Computed band gap, ionisation energy and electron affinity for films that contain oxygen

The table below lists the band gap, ionisation energy and electron affinity of 7 films that contain oxygen, all calculated with BLYP in VASP. The crystal structures had been relaxed with PBE before these calculations.

| crystal | crystal structure | film | band gap (eV) | ionisation energy (eV) | electron affinity (eV) |
|---|---|---|---|---|---|
| HfGeO4(100) | Cmmm | 9.9 Å | 0.603 | 7.536 | 6.93 |
| In2Ge2O7(110) | C2/m | 15.9 Å | 1.458 | 7.256 | 5.80 |
| AgReO4(001) | I4_1/a | 11.6 Å | 2.380 | 7.321 | 4.94 |
| SiO2(100) | P4_12_12 | 10.2 Å | 2.239 | 6.973 | 4.73 |
| CO2(001) | P4_12_12 | 7.1 Å | 5.461 | 9.114 | 3.65 |
| MgZnO2(11-20) | P3m1 | 9.9 Å | 2.143 | 5.633 | 3.49 |
| ZrO2(100) | Pca2_1 | 10.6 Å | 3.742 | 6.952 | 3.21 |

Crystals with a larger band gap tend to have a smaller electron affinity, though not necessarily without exceptions. Compare AgReO4(001) and MgZnO2(11-20). AgReO4(001) has the larger band gap, 2.380 eV against 2.143 eV, yet the electron affinity of AgReO4(001), at 4.94 eV, is larger than the 3.49 eV of MgZnO2(11-20).